## Computed elastic constant C11, elastic constant C13 and transverse speed of sound for crystals that contain tungsten

For 14 crystals that contain tungsten, elastic constant C11, elastic constant C13 and transverse speed of sound were calculated with PET-OMAD-S, using UPET 0.3.1. The results are tabulated below. Unlike the other columns, mean atomic mass is fixed by the formula.

| crystal | structure | C11 (GPa) | C13 (GPa) | mean atomic mass (u) | transverse speed of sound (km/s) |
|---|---|---|---|---|---|
| TaWMoAs3 | P3m1 | 255.88 | 167.8 | 114.25 | 2.901 |
| TiW3C2N2 | P3m1 | 580.85 | 177.2 | 81.43 | 3.859 |
| Ba2WMoO8 | I-4 | 93.44 | 41.8 | 56.87 | 2.070 |
| HfTaWN3 | P3m1 | 466.84 | 304.7 | 97.55 | 2.631 |
| Ta3V2WC6 | P-6 | 396.94 | 148.8 | 75.05 | 3.286 |
| Al2W5Mo | P-4m2 | 481.41 | 127.0 | 133.64 | 2.985 |
| WSi2 | P6_222 | 409.41 | 142.1 | 80.00 | 3.693 |
| WPbSe4 | I4_1/a | 57.36 | 29.5 | 117.82 | 1.172 |
| VWN | P4/nmm | 474.34 | 147.9 | 82.93 | 3.263 |
| TiAlWC | P6_3mc | 305.97 | 106.3 | 67.67 | 3.665 |
| Nb2W3 | I4/mmm | 351.87 | 164.1 | 147.47 | 2.348 |
| CrW3O12 | R-3 | 117.63 | -11.9 | 49.72 | 2.963 |
| BaW2O6 | P-31m | 157.96 | 65.4 | 66.78 | 1.746 |
| Ti2PtW | P4/mmm | 285.55 | 159.7 | 118.66 | 2.335 |

A higher transverse speed of sound generally goes with a higher elastic constant C11, though not in every case. TiAlWC and HfTaWN3 break the pattern. Transverse speed of sound: 3.665 km/s for TiAlWC, 2.631 km/s for HfTaWN3. Elastic constant C11: 305.97 GPa for TiAlWC, 466.84 GPa for HfTaWN3, so the elastic constant C11 of TiAlWC is lower. The highest transverse speed of sound in the table belongs to TiW3C2N2 (3.859 km/s), the lowest to WPbSe4 (1.172 km/s). The transverse speed of sound of Al2W5Mo and CrW3O12 is almost equal, 2.985 km/s and 2.963 km/s. Their elastic constant C11 differs clearly: 481.41 GPa against 117.63 GPa.

Some of these crystals exist only on paper. The calculations do not show which of them can be made.